# Isotopically pure lattice thermal conductivity at 300 K and density of crystals of space group Pmm2 that contain arsenic: calculated values

The table lists the isotopically pure lattice thermal conductivity at 300 K and density of 7 crystals of space group Pmm2 that contain arsenic, calculated with PBEsol in the unnamed code.

| crystal | lattice thermal conductivity at 300 K, single isotopes (W/(m K)) | density (g/cm³) |
|---|---|---|
| Ga2In2Bi3As | 3 | 6.9 |
| Ga2In2Sb3As | 9 | 5.6 |
| GaIn3As4 | 14 | 5.5 |
| Al3InAs4 | 20 | 4.3 |
| GaIn5AsP5 | 22 | 4.9 |
| Ga2In2AsP3 | 26 | 4.8 |
| Al3InAsP3 | 27 | 3.4 |

Of all entries, Ga2In2Bi3As has the highest density (6.9 g/cm³). The lowest belongs to Al3InAsP3 (3.4 g/cm³). Crystals with a higher isotopically pure lattice thermal conductivity at 300 K mostly have a lower density. GaIn5AsP5 departs from the tendency relative to Al3InAs4: a higher isotopically pure lattice thermal conductivity at 300 K (22 W/(m K) against 20 W/(m K)) with a higher density (4.9 g/cm³ against 4.3 g/cm³). Mean density: 4.4 g/cm³ for the 3 crystals that contain phosphorus, 5.6 g/cm³ for the rest.